The table gives elastic constant C11, shear modulus and longitudinal speed of sound for 14 crystals of three elements, calculated with SevenNet-l3i5 in SevenNet 0.13.0.

| crystal | C11 (GPa) | shear modulus (GPa) | longitudinal speed of sound (km/s) |
|---|---|---|---|
| Cs2CdCl4 (I4/mmm) | 30.4 | 4 | 2.509 |
| In3Sb2As (P3m1) | 60.5 | 14 | 3.319 |
| Zn2PCl (P-6m2) | 66.9 | 13 | 4.289 |
| LiZnAs (half-Heusler) | 85.7 | 31 | 4.526 |
| Sc4Se3O3 (R32) | 147.5 | 26 | 5.457 |
| LiBiO3 (R-3) | 154.5 | 17 | 3.569 |
| Ni5GeAs (P4/mmm) | 232.5 | 52 | 5.228 |
| Al2Cu3Ru3 (R-3m) | 257.4 | 28 | 4.891 |
| Ga3InO6 (R3) | 316.9 | 73 | 6.571 |
| Fe2CoNi (I4/mmm) | 327.0 | 73 | 5.729 |
| TaVCo6 (P-6m2) | 345.9 | 68 | 5.651 |
| HfAl4C4 (P-3m1) | 349.8 | 118 | 7.992 |
| MnFeNi (P3m1) | 362.4 | 113 | 6.330 |
| HfNbC2 (P-3m1) | 456.8 | 138 | 6.733 |

HfNbC2 has the highest elastic constant C11 in the table, 456.8 GPa. The lowest belongs to Cs2CdCl4, with 30.4 GPa. Shear modulus and elastic constant C11 tend to rise together in this table. LiZnAs and LiBiO3 go against this tendency. The shear modulus of LiZnAs is 31 GPa and that of LiBiO3 is 17 GPa, but the elastic constant C11 of LiZnAs, 85.7 GPa, is lower than that of LiBiO3, 154.5 GPa. For the 3 crystals that contain arsenic, the elastic constant C11 averages 126.2 GPa. The remaining crystals average 256.0 GPa.